## Surface energy and band gap of films with (11-20) faces

Using Quantum ESPRESSO with LDA, we computed the surface energy and band gap of 10 films with (11-20) faces, and the table reports the results.

\begin{tabular}{lrrrr}
\hline
crystal & crystal structure & film & surface energy (J/m²) & band gap (eV) \\
\hline
MoN(11-20) & P6\_3/mmc & 5.6 Å & 2.845 & 0.000 \\
TiMoN2(11-20) & P-6m2 & 7.1 Å & 2.683 & 0.000 \\
TiVCN(11-20) & R3m & 4.4 Å & 3.483 & 0.000 \\
Si2Ge2SnC(11-20) & P3m1 & 3.8 Å & 1.031 & 0.587 \\
Hg3TeS2(11-20) & P3m1 & 8.5 Å & 0.217 & 0.590 \\
YScAlN3(11-20) & P3m1 & 9.5 Å & 2.253 & 0.858 \\
GaInN2(11-20) & P3m1 & 6.6 Å & 1.576 & 0.910 \\
GaAlP2(11-20) & P3m1 & 11.5 Å & 0.956 & 1.420 \\
MgZn2O3(11-20) & P3m1 & 8.0 Å & 1.347 & 1.741 \\
HgCdTe2(11-20) & P3m1 & 4.5 Å & 0.251 & 1.855 \\
\hline
\end{tabular}

The values of the surface energy span a range between Hg3TeS2(11-20), at 0.217 J/m², and TiVCN(11-20), at 3.483 J/m². Crystals with a larger band gap tend to have a lower surface energy, although the trend is not strict. MgZn2O3(11-20) runs against this trend. Its band gap is larger than that of Hg3TeS2(11-20) (1.741 eV against 0.590 eV), yet its surface energy is higher (1.347 J/m² against 0.217 J/m²).